### Silver interstitials: defect formation energy and maximum shift of a host atom

Each row of the table is one of 18 silver interstitials, and the columns give the defect formation energy and maximum shift of a host atom. All values come from calculations with PBEsol, run in VASP 6.6.1.

| crystal | crystal structure | defect | defect formation energy (eV) | max. shift of a host atom (Å) |
|---|---|---|---|---|
| InGaZnO4 | R3m | Ag interstitial, cell of 29 atoms | 4.6 | 0.2 |
| Ca3Ag3As2P | P-62m | Ag interstitial, cell of 28 atoms | 3.3 | 1.1 |
| Li2AgCl3 | Immm | Ag interstitial, cell of 31 atoms | 3.1 | 0.7 |
| Al5Ag2 | R-3m | Ag interstitial, cell of 29 atoms | 3.0 | 0.5 |
| AlAg | R-3m | Ag interstitial, cell of 33 atoms | 2.5 | 0.6 |
| InAg3 | Cmmm | Ag interstitial, +0.5% biaxial strain in the (110) plane, cell of 33 atoms | 2.2 | 1.2 |
| Li3Ag3BrCl5 | P3m1 | Ag interstitial, cell of 37 atoms | 1.9 | 0.7 |
| AgBiS2 | R-3m | Ag interstitial, cell of 29 atoms | 1.9 | 0.4 |
| NaAg2IBr2 | P3m1 | Ag interstitial, cell of 25 atoms | 1.7 | 2.4 |
| Ag5PS4Cl2 | Amm2 | Ag interstitial, cell of 37 atoms | 1.7 | 0.3 |
| AgBr | rock salt | Ag interstitial, cell of 33 atoms | 1.7 | 0.3 |
| Cu7AgO4 | P2/m | Ag interstitial, cell of 25 atoms | 1.6 | 1.2 |
| AgCl | rock salt | Ag interstitial, cell of 33 atoms | 1.4 | 1.1 |
| KAgMo2C2 | P-6m2 | Ag interstitial, cell of 25 atoms | 1.3 | 0.9 |
| AgSbTe2 | R-3m | Ag interstitial, cell of 29 atoms | 1.1 | 0.3 |
| CuAg7O4 | R-3m | Ag interstitial, cell of 25 atoms | 1.1 | 1.3 |
| AgAsS2 | R-3 | Ag interstitial, cell of 25 atoms | 0.9 | 0.1 |
| Ag2S | Cmcm | Ag interstitial, −1% biaxial strain in the (001) plane, cell of 25 atoms | 0.9 | 2.0 |

Knowing the maximum shift of a host atom of a crystal in this set does not tell you much about its defect formation energy.